### Volume per atom, elastic constant C13 and Debye temperature for a set of crystals that contain aluminium

Listed below are 13 crystals that contain aluminium with their volume per atom, elastic constant C13 and Debye temperature. The values were calculated in SevenNet at the SevenNet-l3i5 level.

| crystal | volume per atom (Å³) | C13 (GPa) | elastic Debye temperature (K) |
|---|---|---|---|
| AlGa2In2As5 (R3m) | 26.1 | 34.2 | 261.95 |
| Al4NiCu (P4/mmm) | 15.9 | 84.7 | 423.65 |
| AlCoNiCu (I-4m2) | 11.6 | 173.5 | 431.84 |
| TiAlPtW (P4mm) | 15.4 | 176.4 | 302.16 |
| Zn4AlInO7 (P6_3/mmc) | 12.0 | 102.0 | 438.26 |
| Al2CoIr (P4/mmm) | 12.5 | 183.0 | 417.18 |
| ScAl3O6 (R3) | 9.5 | 112.3 | 838.72 |
| GaAlN2 (P4/mmm) | 9.1 | 205.6 | 736.75 |
| ScAlAs2 (P4/mmm) | 19.9 | 59.9 | 311.76 |
| Zr3Al3PdRh2 (P-62m) | 17.6 | 125.9 | 237.52 |
| AlIn4P5 (R3m) | 25.3 | 35.1 | 335.24 |
| V2ZnAl (P4/mmm) | 14.1 | 149.3 | 364.33 |
| MnAlSn (P4/nmm) | 17.1 | 30.4 | 322.24 |

The Debye temperature ranged from 237.52 K for Zr3Al3PdRh2 to 838.72 K for ScAl3O6. Where the volume per atom was larger, the Debye temperature was usually lower. One counterexample was AlIn4P5, whose volume per atom of 25.3 Å³ was larger than that of TiAlPtW, at 15.4 Å³. Its Debye temperature, 335.24 K, was nevertheless higher than the 302.16 K found for TiAlPtW.